This table brings together the work function, density of states near the Fermi level and surface energy of 9 films with (010) faces. The numbers come from calculations with PBE in Quantum ESPRESSO.

<table>
<tr><th>crystal</th><th>crystal structure</th><th>film</th><th>work function (eV)</th><th>DOS within 0.2 eV of the Fermi level (states/eV per atom)</th><th>surface energy (J/m²)</th></tr>
<tr><td>W2Mo(010)</td><td>Fmmm</td><td>4.5 Å</td><td>4.519</td><td>0.99</td><td>2.98</td></tr>
<tr><td>Ru2AsP(010)</td><td>Pmc2_1</td><td>6.5 Å</td><td>4.195</td><td>0.60</td><td>1.89</td></tr>
<tr><td>HfTiGe2(010)</td><td>Amm2</td><td>3.8 Å</td><td>4.137</td><td>1.20</td><td>1.66</td></tr>
<tr><td>ZrTiC2(010)</td><td>Pmmn</td><td>9.1 Å</td><td>4.145</td><td>0.18</td><td>1.52</td></tr>
<tr><td>ZrHf2CN2(010)</td><td>Imm2</td><td>9.2 Å</td><td>2.501</td><td>0.23</td><td>1.49</td></tr>
<tr><td>MgCu2O3(010)</td><td>Pmmn</td><td>19.0 Å</td><td>5.440</td><td>0.39</td><td>1.20</td></tr>
<tr><td>PtOsO4(010)</td><td>Cmmm</td><td>9.7 Å</td><td>6.186</td><td>0.85</td><td>0.85</td></tr>
<tr><td>Ca2GeSn(010)</td><td>Amm2</td><td>7.1 Å</td><td>3.446</td><td>0.66</td><td>0.83</td></tr>
<tr><td>CrNiTe2(010)</td><td>Imm2</td><td>17.1 Å</td><td>4.574</td><td>0.69</td><td>0.65</td></tr>
</table>

W2Mo(010) stands out with the highest surface energy in the table (2.98 J/m²), and CrNiTe2(010) has the lowest surface energy (0.65 J/m²). Across this set, knowing the work function of a crystal says little about its surface energy. Take W2Mo(010) and CrNiTe2(010). Their work function is almost the same, 4.519 eV and 4.574 eV, but the surface energy comes out clearly different, 2.98 J/m² and 0.65 J/m².